This memo covers 6 crystals of space group P-62m. For each one the table gives the lattice parameter c, maximum zone-centre phonon frequency without LO shift, volume per atom and shear modulus, calculated with PBEsol in GPAW.

```
crystal      c (Å)  max. phonon at Γ, no LO shift (cm⁻¹)  volume per atom (Å³)  shear modulus (GPa)
Ta2NbP3       3.32                                   384                 15.54                  131
Ti3Ta3SiGe2   3.56                                   498                 15.80                   92
Ti3Nb3SiGe2   3.56                                   490                 15.89                   89
Zr3Ti3SiGe2   3.70                                   438                 17.48                   85
BaLiP         4.53                                   288                 25.14                   17
NaSrSb        4.82                                   201                 30.98                   23
```

The data show an inverse link between volume per atom and shear modulus, although some crystals may not follow it. One exception is NaSrSb: its volume per atom is larger than that of BaLiP (30.98 Å³ against 25.14 Å³), yet its shear modulus is higher (23 GPa against 17 GPa).